### Point defects in crystals that contain zirconium and their change in volume per atom, density of states near the Fermi level and distance to the site's neighbours

Below are change in volume per atom, density of states near the Fermi level and distance to the site's neighbours of 11 point defects in crystals that contain zirconium, calculated with rev-vdW-DF2 using CP2K 2026.2.

```
crystal     crystal structure                                         defect  change in volume (%)  DOS within 0.4 eV of the Fermi level (states/eV per atom)  mean distance to neighbours (Å)
ZrMoTe4                 P-6m2                                       6.25% Br                 -0.68                                                      0.503                           2.6859
ZrAlMoN3                 I4mm                                        16.7% S                  8.41                                                      0.372                           2.3255
ZrCo2Si2               I4/mmm                     Bi-doped, cell of 25 atoms                  3.10                                                      0.607                           3.0154
ZrTiAl2Sb2               F222                                         25% As                 -3.65                                                      0.471                           3.1266
ZrTiPt2Te8               P2/m                                       12.5% Bi                  0.78                                                      0.503                           2.8164
ZrHfV4                  F-43m                      W-doped, cell of 24 atoms                 -1.60                                                      1.681                           2.9889
ZrHfTa2Se8               P2/m                                       6.25% As                 -0.26                                                      0.372                           2.6277
ZrTaSe4                  C2/c                                       16.7% Al                 -0.29                                                      0.373                           2.5858
ZrSi2                    Cmcm                     Nb-doped, cell of 30 atoms                 -1.02                                                      0.291                           2.7790
ZrHfBr3Cl3               P31m                                       16.7% Se                  1.56                                                      0.131                           2.5589
ZrHfTa2Si4               Pmm2  25% Nb, +2% biaxial strain in the (001) plane                  0.00                                                      0.492                           2.8833
```

Crystals with a higher density of states near the Fermi level mostly have a larger distance to the site's neighbours as well. Compare ZrTaSe4 with 16.7% Al with Nb-doped ZrSi2. ZrTaSe4 with 16.7% Al has the higher density of states near the Fermi level, 0.373 states/eV per atom against 0.291 states/eV per atom, and still its distance to the site's neighbours of 2.5858 Å is smaller than the 2.7790 Å of Nb-doped ZrSi2.